We calculated the band gap and effective electron mass of 6 crystals of four elements with PBE in GPAW. The results are collected in the table below. Before these calculations, the structures had been relaxed with PBEsol, which is a different method. Only the mean atomic mass does not come from the calculations. It is computed from the formula.

| crystal | structure | band gap (eV) | electron mass (mₑ) | mean atomic mass (u) |
|---|---|---|---|---|
| BeCd3Se2S2 | Cmm2 | 1.38 | 0.14 | 71.0 |
| KNaTeO3 | P3 | 3.51 | 1.36 | 39.6 |
| Cs6ZnSnSe6 | Cm | 1.56 | 0.42 | 104.0 |
| Pt4Te3SeS4 | R3m | 0.62 | 0.35 | 114.2 |
| AlB2Sb2As | P3m1 | 0.70 | 0.32 | 61.2 |
| HfSi4GeN8 | P1 | 2.49 | 0.62 | 34.0 |

Of all crystals in the table, KNaTeO3 has the largest band gap and Pt4Te3SeS4 the smallest. When the crystals are compared by band gap, those with a larger band gap mostly also have a larger effective electron mass.

The tendency does not hold for BeCd3Se2S2 and Pt4Te3SeS4. For BeCd3Se2S2, the band gap is 1.38 eV and the effective electron mass is 0.14 mₑ. For Pt4Te3SeS4, they are 0.62 eV and 0.35 mₑ. So BeCd3Se2S2 has the larger band gap but the smaller effective electron mass. For the 3 crystals that contain selenium, the mean band gap is 1.19 eV, compared with 2.23 eV for the others.